## A table of band gaps for crystals with the half-Heusler structure

Below you will find 14 crystals with the half-Heusler structure, together with their band gaps. These numbers were calculated using Elk and AM05. The crystal structures used here had already been relaxed with PBEsol, which is a different method. Unlike the other columns, the mean atomic mass is simply worked out from the formula of each crystal.

| crystal | mean atomic mass (u) | band gap (eV) |
|---|---|---|
| TiPtSn | 120.6 | 0.80 |
| CeTeO | 94.6 | 0.76 |
| AlCuIr | 94.2 | 0.00 |
| CeSeO | 78.4 | 1.02 |
| HfNF | 70.5 | 3.85 |
| AlAgGe | 69.2 | 0.00 |
| AlCuRu | 63.9 | 0.00 |
| CeSO | 62.7 | 1.19 |
| AlCuGe | 54.4 | 0.00 |
| AlCoCu | 49.8 | 0.00 |
| LiZnAs | 49.1 | 0.73 |
| NaAlGe | 40.9 | 0.28 |
| LiAlGe | 35.5 | 0.00 |
| LiZnP | 34.4 | 1.22 |

Knowing the band gap of a crystal in this table tells us little about its mean atomic mass.